**Table of transverse speed of sound and mean nearest-neighbour distance for crystals of space group P6_3/mmc**

For 17 crystals of space group P6_3/mmc, this entry gives transverse speed of sound and mean nearest-neighbour distance as obtained from PET-MAD-S 1.6 calculations in UPET 0.3.1. Unlike the other columns, the mean atomic mass requires no calculation beyond the formula.

| crystal | transverse speed of sound (km/s) | mean nearest-neighbour distance (Å) | mean atomic mass (u) |
|---|---|---|---|
| BaAgBi | 1.807 | 3.15 | 151 |
| BaAgAs | 2.268 | 2.95 | 107 |
| AlW3C2 | 3.003 | 2.23 | 100 |
| TaC | 2.955 | 2.13 | 96 |
| GaInSe3 | 1.787 | 2.60 | 84 |
| WMoN2 | 3.656 | 2.16 | 77 |
| SrPdP | 2.435 | 2.69 | 75 |
| Zr2RuC | 3.344 | 2.44 | 74 |
| Zr2TiN | 3.430 | 2.48 | 61 |
| Nb2BP | 4.455 | 2.36 | 57 |
| GaInS3 | 2.560 | 2.46 | 56 |
| NbMo2N3 | 4.546 | 2.19 | 54 |
| Zr4SiC3 | 4.192 | 2.37 | 54 |
| Sc2Ga | 3.298 | 2.87 | 53 |
| Mg3Sn | 2.170 | 3.14 | 48 |
| GaInO3 | 3.564 | 1.99 | 47 |
| AlInO3 | 4.133 | 1.94 | 38 |

The transverse speed of sound ranges from 1.787 km/s for GaInSe3 to 4.546 km/s for NbMo2N3. The transverse speed of sound and the mean nearest-neighbour distance mostly move in opposite directions in this table. Compared with TaC, Zr4SiC3 has a higher transverse speed of sound, 4.192 km/s against 2.955 km/s. Even so, its mean nearest-neighbour distance of 2.37 Å is larger than that of TaC, 2.13 Å. Another exception is formed by Nb2BP and GaInO3, since Nb2BP combines the higher transverse speed of sound (4.455 km/s, versus 3.564 km/s for GaInO3) with a mean nearest-neighbour distance that is larger (2.36 Å, versus 1.99 Å). Replacing one element by the next in its group lowers the transverse speed of sound at each step: GaInO3 3.564 km/s, GaInS3 2.560 km/s, GaInSe3 1.787 km/s. Averaged over the 3 crystals that contain nitrogen, the transverse speed of sound is 3.877 km/s, against 2.998 km/s for the rest.